Each row of the table is one of 9 point defects in crystals that contain rhenium. The columns hold change in volume per atom and maximum atomic spin moment. These were obtained from calculations with PBEsol in VASP.

| crystal | crystal structure | defect | change in volume (%) | max. spin moment of an atom (μB) |
|---|---|---|---|---|
| AgReO4 | I4_1/a | Mo-doped, cell of 24 atoms | -3.12 | 0.141 |
| CsReO4 | I4_1/amd | W-doped, cell of 24 atoms | 0.48 | 0.197 |
| Na3Li2ReO6 | C2 | Pb-doped, cell of 36 atoms | 3.50 | 0.304 |
| NaReO4 | I4_1/a | 12.5% N | 0.28 | 0.452 |
| Fe3Re | P6_3/mmc | 16.7% Cd | 2.00 | 0.687 |
| Sr2TiReO6 | Fm-3m | La-doped, cell of 40 atoms | 0.09 | 1.011 |
| ReSi | P2_13 | Mn-doped, cell of 32 atoms | -0.82 | 1.253 |
| Cs2ReCl6 | Fm-3m | Te-doped, cell of 36 atoms | 0.95 | 2.282 |
| ReW | Cmmm | 25% Mn | -2.91 | 2.500 |

The change in volume per atom is largest for Pb-doped Na3Li2ReO6 (3.50 %) and smallest for Mo-doped AgReO4 (-3.12 %). The maximum atomic spin moment does not follow the change in volume per atom in any clear way here.